### Films with (110) faces: calculated electron affinity, ionisation energy and minimum direct gap

For 9 films with (110) faces, the following table gives the electron affinity, ionisation energy and minimum direct gap. These values come from calculations with HSE06, carried out in VASP 6.6.1. Before these calculations, the crystal structures had been relaxed with a different method, namely r2SCAN.

```
crystal       crystal structure    film  electron affinity (eV)  ionisation energy (eV)  minimum direct gap (eV)
AlAs(110)           zinc blende  10.0 Å                     4.3                     5.8                    1.949
GaN(110)              rock salt  13.4 Å                     4.2                     5.3                    1.040
AlN(110)              rock salt  21.5 Å                     3.0                     5.4                    2.491
In2SbAs(110)              I-42d   6.7 Å                     4.3                     5.1                    1.102
Mg2Si(110)         antifluorite   9.0 Å                     3.1                     4.1                    1.078
GaSb(110)           zinc blende   4.4 Å                     3.6                     5.2                    1.977
PbO2(110)                rutile   7.1 Å                     7.4                     8.7                    1.339
SnSiO4(110)              C222_1  15.4 Å                     5.1                     9.6                    4.626
NbN(110)                 I4_1md   7.1 Å                     2.4                     3.0                    0.544
```

If we order the crystals by minimum direct gap, we see that those with a larger minimum direct gap mostly also have a higher ionisation energy, though not in every case. A counterexample is provided by AlN(110), whose minimum direct gap of 2.491 eV is larger than the 1.339 eV of PbO2(110), while its ionisation energy (5.4 eV) is nevertheless lower than the 8.7 eV of PbO2(110). The two ends of the table in minimum direct gap are SnSiO4(110), with 4.626 eV, and NbN(110), with 0.544 eV, the former having the largest minimum direct gap and the latter the smallest minimum direct gap.